# A comparison of maximum atomic spin moment and change in volume per atom across point defects in crystals that contain silicon

For this report I calculated the maximum atomic spin moment and change in volume per atom of 10 point defects in crystals that contain silicon, using PBEsol in the unnamed code, and the results are gathered in the table below.

```
crystal     crystal structure                      defect  max. spin moment of an atom (μB)  change in volume (%)
MgSiO3                    R-3  Ga-doped, cell of 40 atoms                              0.09                  1.94
SiC               zinc blende  Mg-doped, cell of 54 atoms                              0.18                  1.27
Zr3SiGe2N8               Imm2  Nb-doped, cell of 28 atoms                              0.20                 −0.84
HfSiC2                  P-4m2   B-doped, cell of 32 atoms                              0.24                  0.82
WMoSi2Ge2                Amm2  Mn-doped, cell of 36 atoms                              0.29                 −0.87
SiO2                     C2/c  Yb-doped, cell of 36 atoms                              0.98                  8.53
Si                    diamond  Mo-doped, cell of 54 atoms                              1.06                  0.44
UOs2Si2                I4/mmm  Sb-doped, cell of 40 atoms                              1.57                  1.53
WSi2                   I4/mmm  Er-doped, cell of 27 atoms                              2.65                  2.96
SiGe2Sn                  P3m1  Mn-doped, cell of 32 atoms                              3.20                 −0.22
```

Of the crystals in the table, Mn-doped SiGe2Sn has the largest maximum atomic spin moment (3.20 μB) and Ga-doped MgSiO3 has the smallest maximum atomic spin moment (0.09 μB). The maximum atomic spin moment and the change in volume per atom do not appear to be related in any obvious way here.